## Crystals that contain indium: shear modulus, bulk modulus and maximum zone-centre phonon frequency without LO shift

Using the unnamed code, the shear modulus, bulk modulus and maximum zone-centre phonon frequency without LO shift were calculated at the r2SCAN+D3(BJ)-ATM level for 12 crystals that contain indium, and the values are summarised in the following table.

| crystal | structure | shear modulus (GPa) | bulk modulus (GPa) | max. phonon at Γ, no LO shift (cm⁻¹) |
|---|---|---|---|---|
| Sc4InN5 | I4/m | 149.46 | 211.0 | 566 |
| YScInN3 | Imm2 | 112.72 | 187.5 | 549 |
| ScInO3 | R3c | 76.67 | 185.1 | 643 |
| ScInN2 | P3m1 | 49.97 | 144.5 | 576 |
| InBPN | P3m1 | 80.10 | 140.3 | 922 |
| Al2InSbP2 | P3m1 | 37.42 | 70.5 | 432 |
| In3AsP2 | Imm2 | 32.57 | 66.7 | 332 |
| GaIn3SbAs3 | Amm2 | 28.33 | 56.1 | 220 |
| GaIn3BiAs3 | Amm2 | 23.88 | 52.7 | 215 |
| Ga3InTeSe3 | P3m1 | 16.53 | 26.8 | 297 |
| InSe | R3m | 14.50 | 25.6 | 228 |
| Ga3InTe2Se2 | P3m1 | 15.83 | 25.5 | 289 |

In general, the maximum zone-centre phonon frequency without LO shift tends to be higher where the shear modulus is higher. This tendency is not without exceptions. Sc4InN5 has a higher shear modulus than ScInO3 (149.46 GPa against 76.67 GPa), yet its maximum zone-centre phonon frequency without LO shift is lower (566 cm⁻¹ against 643 cm⁻¹). The mean maximum zone-centre phonon frequency without LO shift is 653 cm⁻¹ for the 4 crystals that contain nitrogen and 332 cm⁻¹ for those that do not.